**Calculated formation energy, transverse speed of sound and mean nearest-neighbour distance of crystals of two elements**

The following table contains formation energy, transverse speed of sound and mean nearest-neighbour distance for 14 crystals of two elements. The values were calculated with VASP at the rSCAN level.

```
crystal    structure  formation energy (eV/atom)  transverse speed of sound (km/s)  mean nearest-neighbour distance (Å)
SiGe     zinc blende                       0.025                               4.0                                2.405
Si2Ge       I4_1/amd                       0.020                               4.4                                2.374
InN         wurtzite                      -0.125                               3.0                                2.161
GaSb     zinc blende                      -0.235                               2.6                                2.657
SiC      zinc blende                      -0.356                               8.0                                1.883
GaAs     zinc blende                      -0.460                               2.9                                2.452
VN         rock salt                      -1.185                               5.3                                2.048
AlN         wurtzite                      -1.712                               6.4                                1.884
SnO2          rutile                      -1.972                               3.8                                2.056
TiN        rock salt                      -1.978                               6.1                                2.115
HfN        rock salt                      -2.011                               3.5                                2.254
BaTe       rock salt                      -2.089                               1.9                                3.544
BaS        rock salt                      -2.409                               2.5                                3.222
MgO        rock salt                      -3.061                               6.2                                2.093
```

- Among the crystals listed, SiC has the highest transverse speed of sound, at 8.0 km/s, and BaTe the lowest, at 1.9 km/s.
- The mean nearest-neighbour distance is mostly smaller where the transverse speed of sound is higher.
- An exception is formed by SiGe and InN: the transverse speed of sound of SiGe (4.0 km/s) is higher than that of InN (3.0 km/s), yet its mean nearest-neighbour distance (2.405 Å) is larger than that of InN (2.161 Å).